Data set on crystals with the diamond structure, with density and lattice parameter a

The values below were calculated, not measured. They cover density and lattice parameter a for 11 crystals with the diamond structure and were obtained with PBE in VASP 6.6.1.

```
crystal	density (g/cm³)	a (Å)
Mg	1.00	6.87
B	2.16	4.05
N	2.55	4.18
Br	3.08	7.01
As	4.34	6.12
Te	4.57	7.19
In	4.99	6.72
Nb	5.97	5.91
Pd	7.25	5.80
Au	11.14	6.17
Pt	13.50	5.76
```

The lattice parameter a ranged from 4.05 Å for B to 7.19 Å for Te. In this set, lattice parameter a and density appeared unrelated. A similar lattice parameter a (6.12 Å for As, 6.17 Å for Au) did not mean a similar density, which came out as 4.34 g/cm³ and 11.14 g/cm³. Volumes from PBE are usually slightly larger than measured ones, which makes the densities slightly too low.